### Shear modulus and bulk modulus of crystals of three elements

For 15 crystals of three elements we have calculated the shear modulus and bulk modulus with SevenNet-0, using SevenNet, and the results are collected in the following table. One column stands apart: the mean atomic mass is fixed by the formula and is not a result of the calculations.

| crystal | structure | shear modulus (GPa) | bulk modulus (GPa) | mean atomic mass (u) |
|---|---|---|---|---|
| AlNi6Ru | P4/mmm | 72.92 | 218.4 | 60 |
| VCrB2 | Cm | 101.95 | 289.5 | 31 |
| Ti3CN2 | P-3m1 | 154.40 | 293.2 | 31 |
| LiScO2 | Pnma | 40.31 | 87.7 | 21 |
| CoAu5Sn6 | P-3m1 | 13.54 | 77.3 | 146 |
| SiGe8Sn | Cm | 13.03 | 46.4 | 73 |
| Ta2NbC3 | Immm | 131.32 | 307.4 | 82 |
| Ba3GeO | Pm-3m | 16.37 | 37.0 | 100 |
| Nb6AlIn | Pm-3 | 48.64 | 154.2 | 87 |
| AsP2N5 | Cm | 81.02 | 101.4 | 26 |
| In2CuAu | Cmmm | 13.49 | 71.8 | 123 |
| TiVO4 | C2/c | 52.37 | 179.8 | 27 |
| MgIn2O4 | spinel | 49.52 | 127.3 | 45 |
| Ba2Si3Ge | P-1 | 13.59 | 40.1 | 72 |
| Al3In5P8 | R3m | 29.13 | 65.3 | 56 |

As a broad tendency, the crystals with the higher bulk modulus are also those with the higher shear modulus, but the tendency admits exceptions. One departure from the rule is found in In2CuAu, whose bulk modulus of 71.8 GPa is higher than the 37.0 GPa of Ba3GeO, while its shear modulus of 13.49 GPa is lower than the 16.37 GPa of Ba3GeO. CoAu5Sn6 and Al3In5P8 also do not follow the tendency. With 77.3 GPa, the bulk modulus of CoAu5Sn6 is higher than the 65.3 GPa of Al3In5P8, while the shear modulus of CoAu5Sn6, 13.54 GPa, is lower than that of Al3In5P8, 29.13 GPa. The bulk modulus spans a range from 37.0 GPa for Ba3GeO up to 307.4 GPa for Ta2NbC3. It is useful to split the table. The 3 crystals that contain germanium average 41.2 GPa in bulk modulus, while the others average 164.4 GPa.